**Computed shear modulus, formation energy, Debye temperature and Poisson's ratio for crystals that contain aluminium**

The table lists the shear modulus, formation energy, Debye temperature and Poisson's ratio of 7 crystals that contain aluminium. All values come from calculations with MACE-MPA-0 in MACE.

| crystal | structure | shear modulus (GPa) | formation energy (eV/atom) | elastic Debye temperature (K) | Poisson's ratio |
|---|---|---|---|---|---|
| AlGaInSb2As | C222 | 15.8 | 0.0384 | 186.5 | 0.356 |
| Al3InAs2N2 | P3m1 | 29.3 | -0.4601 | 332.1 | 0.354 |
| AlInAg2Te4 | I-4 | 12.8 | -0.3589 | 160.0 | 0.347 |
| Al4B4As3P5 | P3m1 | 39.9 | -0.1499 | 454.5 | 0.318 |
| AlGaMo4C2 | P-6m2 | 88.8 | -0.1778 | 470.5 | 0.290 |
| Y3Sc2AlN6 | Cm | 86.5 | -1.5954 | 587.3 | 0.286 |
| Y2ScAlN4 | R3m | 104.9 | -1.5177 | 647.3 | 0.261 |

The table places AlGaInSb2As at the top in Poisson's ratio with 0.356 and Y2ScAlN4 at the bottom with 0.261. A higher Debye temperature generally goes along with a lower Poisson's ratio in this table, although the trend is not strict. Compared with AlInAg2Te4, AlGaInSb2As has a higher Debye temperature (186.5 K against 160.0 K) and still a Poisson's ratio that is higher (0.356 against 0.347).